**Computed density and volume per atom of selected crystals that contain zinc**

The density and volume per atom of 12 crystals that contain zinc were obtained from PET-OMat-S+D3(BJ) calculations performed with UPET and are collected in the table. The mean atomic mass is not a result of the calculations but follows directly from the chemical formula.

| crystal | density (g/cm³) | mean atomic mass (u) | volume per atom (Å³) |
|---|---|---|---|
| Na2ZnSe2 (Ibam) | 3.91 | 53.9 | 22.848 |
| ZnCd3S4 (Pmm2) | 4.67 | 66.4 | 23.619 |
| ZnSiN2 (R3m) | 4.81 | 30.4 | 10.490 |
| Mg4Zn3O7 (R3m) | 5.00 | 29.0 | 9.610 |
| ZnAlGaO4 (Imma) | 5.31 | 32.3 | 10.092 |
| Zn2SiGeSe6 (R3) | 5.40 | 70.5 | 21.671 |
| ZnCd3Te4 (P-43m) | 5.75 | 114.1 | 32.970 |
| Zn7HgTe8 (Pm) | 6.01 | 104.9 | 29.005 |
| ZnCdO2 (P3m1) | 6.10 | 52.4 | 14.274 |
| ZnCdO2 (P-4m2) | 6.13 | 52.4 | 14.219 |
| MgZnBi4O12 (Pm) | 7.56 | 62.1 | 13.646 |
| ZnWO4 (P2/c) | 7.65 | 52.2 | 11.331 |

Where the mean atomic mass is higher, the volume per atom is mostly larger too. MgZnBi4O12 goes against this: its mean atomic mass is higher than that of ZnCdO2 (P3m1) (62.1 u against 52.4 u), yet its volume per atom is smaller (13.646 Å³ against 14.274 Å³).